# Comparing Young's modulus, volume per atom, maximum zone-centre phonon frequency without LO shift and formation energy across crystals that contain aluminium

The table below gives the Young's modulus, volume per atom, maximum zone-centre phonon frequency without LO shift and formation energy for 9 crystals that contain aluminium. All numbers come from PET-MAD-S 1.6 calculations run in UPET 0.3.1.

| crystal | structure | Young's modulus (GPa) | volume per atom (Å³) | max. phonon at Γ, no LO shift (cm⁻¹) | formation energy (eV/atom) |
|---|---|---|---|---|---|
| ScAl4InN6 | P3m1 | 220.64 | 11.9 | 840.57 | -1.345 |
| Sc3Al2InN6 | P3m1 | 161.85 | 13.2 | 780.26 | -1.449 |
| Al2PN | P4/mmm | 273.63 | 12.3 | 584.69 | -0.282 |
| Al3SbAsP | P3m1 | 90.90 | 24.2 | 415.87 | -0.476 |
| Al5Cu | P2/m | 115.90 | 15.0 | 377.35 | -0.037 |
| TiAl3 | Cu3Au type | 162.27 | 15.5 | 363.34 | -0.410 |
| AlMo3 | Immm | 265.38 | 15.5 | 359.57 | -0.154 |
| AlGa7Sb8 | Pmm2 | 70.67 | 29.0 | 320.53 | -0.239 |
| Al2CdCu | P-3m1 | 76.60 | 18.6 | 289.62 | 0.038 |

Among these crystals, the formation energy is highest for Al2CdCu, with 0.038 eV/atom. It is lowest for Sc3Al2InN6, with -1.449 eV/atom. Most crystals with a higher maximum zone-centre phonon frequency without LO shift show a lower formation energy. This does not have to hold for every pair. Comparing Al5Cu and AlGa7Sb8 shows an exception. The maximum zone-centre phonon frequency without LO shift is higher for Al5Cu (377.35 cm⁻¹) than for AlGa7Sb8 (320.53 cm⁻¹). The formation energy, however, is higher for Al5Cu (-0.037 eV/atom) than for AlGa7Sb8 (-0.239 eV/atom). The mean formation energy differs between two groups. It is -1.025 eV/atom for the 3 crystals that contain nitrogen. It is -0.213 eV/atom for the others. Calculations of this kind do not show whether all of these crystals can be made. Some of them exist only on paper.